Table: minimum direct gap and mean nearest-neighbour distance for crystals of three elements

Below are 11 crystals of three elements with their minimum direct gap and mean nearest-neighbour distance, each calculated in Quantum ESPRESSO 7.5 using LDA.

```
crystal           minimum direct gap (eV)  mean nearest-neighbour distance (Å)
NaZnAs (P4/nmm)                      0.46                                2.683
AlB5N6 (Cm)                          5.47                                1.567
Al3BN4 (P3m1)                        4.61                                1.749
KMgSb (P4/nmm)                       1.30                                3.087
Ag2BrCl (R-3m)                       0.42                                2.716
YTaO4 (P-4m2)                        2.81                                2.090
MgCdS2 (P3m1)                        1.84                                2.444
CaMg4O5 (Immm)                       4.44                                2.086
Sc2SeO2 (I4/mmm)                     2.01                                2.243
NaGaO2 (R-3m)                        1.49                                2.011
GaInP2 (P-4m2)                       0.93                                2.395
```

Of all entries, KMgSb has the largest mean nearest-neighbour distance, 3.087 Å, and AlB5N6 the smallest, 1.567 Å. Crystals with a larger mean nearest-neighbour distance tend to have a smaller minimum direct gap. Exceptions exist, among them KMgSb and NaZnAs. The mean nearest-neighbour distance of KMgSb is larger (3.087 Å versus 2.683 Å), while its minimum direct gap is larger (1.30 eV versus 0.46 eV).